**Table of change in volume per atom and distance to the site's neighbours for point defects in crystals that contain platinum**

Below are 16 point defects in crystals that contain platinum with their change in volume per atom and distance to the site's neighbours, all computed with PET-OMat-S using UPET.

```
crystal      crystal structure                                             defect  change in volume (%)  mean distance to neighbours (Å)
PaPt3                 P6_3/mmc                         Zr-doped, cell of 24 atoms                -1.564                           2.9201
V3Pt                     Pm-3n                         Cu-doped, cell of 32 atoms                -0.752                           2.6518
Pt2WMo                    Pmm2                         Pb-doped, cell of 32 atoms                 1.728                           2.8853
CdPtF6                     R-3                         In-doped, cell of 32 atoms                -1.160                           2.1517
SrPt2              cubic Laves                         La-doped, cell of 24 atoms                -0.088                           3.2904
Al3Pt5                    Pbam                         Pb-doped, cell of 32 atoms                 3.049                           2.9109
FeCo3Ni3Pt                P4mm  8.33% Cu, −1.5% biaxial strain in the (001) plane                 0.105                           2.5237
Pt2Ge                    P-62m                         Ga-doped, cell of 27 atoms                -0.156                           2.6056
Fe2Co2Ni3Pt               P4mm                         Au-doped, cell of 32 atoms                 2.080                           2.6316
PdPtSi2                 P2_1/m    6.25% Ge, −3% biaxial strain in the (010) plane                 0.478                           2.6571
NiPt3Si4                    Pm                                             25% Sb                 9.334                           2.7768
Ni5Pt2                    R-3m                                              5% Fe                 0.313                           2.6024
ThLaPt4Si4                Cmmm                         Al-doped, cell of 30 atoms                 0.713                           2.5502
CoPt                    P4/mmm                                           12.5% Ir                -0.526                           2.6441
Rb2PtS2                   Immm                                           14.3% Au                 1.035                           2.5272
Co3Ni3Pt2                 Pmmm                         Ru-doped, cell of 32 atoms                 0.799                           2.6118
```

No pattern connecting change in volume per atom and distance to the site's neighbours emerges from this table. Mean change in volume per atom: 3.508 % for the 3 crystals that contain silicon, 0.374 % for the remaining ones.